The table lists the mean nearest-neighbour distance, formation energy and density of 15 crystals that contain nickel, calculated with AM05 in SIESTA.

| crystal | mean nearest-neighbour distance (Å) | formation energy (eV/atom) | density (g/cm³) |
|---|---|---|---|
| NiCu2 (fluorite) | 2.331 | 0.638 | 7.9 |
| InNi9Sn2 (P-6m2) | 2.467 | 0.391 | 9.1 |
| NiAu (R-3m) | 2.643 | 0.252 | 15.3 |
| Ni2AgRh (P3m1) | 2.502 | 0.234 | 10.5 |
| NiRu (P4/mmm) | 2.559 | 0.170 | 11.2 |
| NiMo3 (P2/m) | 2.594 | 0.131 | 10.1 |
| NiRuWMo (Pmm2) | 2.635 | 0.036 | 13.3 |
| NiPt (P4/mmm) | 2.599 | -0.070 | 16.5 |
| TiCoNiSi6 (P3m1) | 2.318 | -0.469 | 4.4 |
| GaNi5P (P4/mmm) | 2.296 | -0.477 | 8.3 |
| NiPtSiGe (P2_1/m) | 2.364 | -0.523 | 10.5 |
| NiSi (Pmmn) | 2.347 | -0.597 | 6.4 |
| Al4Ni3Ru (P4/mmm) | 2.497 | -0.667 | 6.6 |
| Ni2Si (P-62m) | 2.323 | -0.670 | 7.6 |
| Na2NiO2 (Cmc2_1) | 2.058 | -1.187 | 3.8 |

The highest density in the table belongs to NiPt (16.5 g/cm³), the lowest to Na2NiO2 (3.8 g/cm³). There is a tendency for a higher density to go with a larger mean nearest-neighbour distance. GaNi5P and NiSi go against this tendency. The density of GaNi5P is higher (8.3 g/cm³ against 6.4 g/cm³), while its mean nearest-neighbour distance is smaller: 2.296 Å against 2.347 Å.